## Calculated electron affinity, band gap and ionisation energy of films with (001) faces

Calculations with VASP at the HSEsol level have now been completed for 9 films with (001) faces, and the table gives their electron affinity, band gap and ionisation energy. These results rest on structures relaxed earlier with r2SCAN.

| crystal | crystal structure | film | electron affinity (eV) | band gap (eV) | ionisation energy (eV) |
|---|---|---|---|---|---|
| Ta2O5(001) | C2/c | 10.7 Å | 5.2 | 4.295 | 9.526 |
| MgTe(001) | rock salt | 17.9 Å | 4.2 | 1.190 | 5.440 |
| YWN3(001) | C2/c | 11.6 Å | 3.7 | 2.571 | 6.285 |
| TiO2(001) | Pnma | 13.6 Å | 3.6 | 4.075 | 7.671 |
| CaTiO3(001) | Pnma | 8.0 Å | 3.5 | 3.706 | 7.166 |
| ScGaO3(001) | Pnma | 10.0 Å | 3.1 | 4.407 | 7.487 |
| MgZnO2(001) | I4_1/amd | 4.3 Å | 2.8 | 2.755 | 5.569 |
| YbS(001) | rock salt | 11.3 Å | 2.8 | 2.883 | 5.679 |
| BeO(001) | P4_2/mnm | 8.1 Å | 1.3 | 7.006 | 8.286 |

At 9.526 eV, the ionisation energy of Ta2O5(001) is the highest in the set, while MgTe(001) comes lowest with 5.440 eV. Crystals with a higher ionisation energy mostly have a larger band gap as well, though not in every case. The trend does not hold for Ta2O5(001) and ScGaO3(001). Although Ta2O5(001) has the higher ionisation energy (9.526 eV against 7.487 eV), its band gap is smaller: 4.295 eV against 4.407 eV. Taking the 6 crystals that contain oxygen separately, their mean ionisation energy is 7.617 eV, and that of the others 5.801 eV.